**Change in volume per atom, maximum gap near the Fermi level, distance to the site's neighbours and substitution energy in point defects in crystals that contain nitrogen**

The following table contains the change in volume per atom, maximum gap near the Fermi level, distance to the site's neighbours and substitution energy of 13 point defects in crystals that contain nitrogen. None of the values are measured. They were obtained from calculations with PBEsol in the unnamed plane-wave code.

```
crystal     crystal structure                                                              defect  change in volume (%)  max. gap near the Fermi level (eV)  mean distance to neighbours (Å)  substitution energy (eV)
Si2Ge3SnN8                R3m                                          Sb-doped, cell of 28 atoms                  4.76                                1.94                            2.103                     4.873
AlGa3P2N2                  Cm                                           S-doped, cell of 32 atoms                  3.92                                0.47                            2.390                    −0.093
ZnSiN2                 Pna2_1                                          Sn-doped, cell of 32 atoms                  3.49                                2.83                            2.018                     4.022
Hf3N4                   I-43d                                          Bi-doped, cell of 28 atoms                  2.95                                0.33                            2.429                     7.881
Al2Ga4P5N                  C2                                          Pb-doped, cell of 36 atoms                  2.54                                0.31                            2.425                     2.742
BC2N                   P222_1  P-doped, −0.8% biaxial strain in the (010) plane, cell of 32 atoms                  2.22                                1.29                            1.751                     4.143
Sc2GaInN4              P2_1/m                                          Cd-doped, cell of 32 atoms                  1.97                                1.01                            2.299                     2.480
Y2ScGaN4                  R3m                                          Cd-doped, cell of 32 atoms                  1.92                                0.64                            2.347                     2.150
BeSiN2                 Pna2_1                                          Ge-doped, cell of 32 atoms                  1.23                                4.92                            1.843                     2.500
Si3N4                   I-43d                                           C-doped, cell of 28 atoms                  1.19                                2.39                            1.822                     3.350
YScIn2N4                 R-3m                                          Hf-doped, cell of 32 atoms                  0.32                                1.82                            2.237                     1.044
MgGa2GeN4                 I-4                                          Si-doped, cell of 40 atoms                 −0.06                                1.97                            1.778                    −0.310
CdCN2                    R-3m                                           B-doped, cell of 64 atoms                 −0.07                                2.24                            1.343                     0.260
```

As a rule, though not without exceptions, the crystals whose maximum gap near the Fermi level is larger are those whose distance to the site's neighbours is smaller. Not every pair follows this rule. With 2.83 eV against 1.29 eV, Sn-doped ZnSiN2 has a larger maximum gap near the Fermi level than P-doped BC2N, but its distance to the site's neighbours is larger: 2.018 Å compared with 1.751 Å. Of the crystals listed, 5 contain gallium. Their mean distance to the site's neighbours is 2.248 Å, while the mean for all others is 1.943 Å.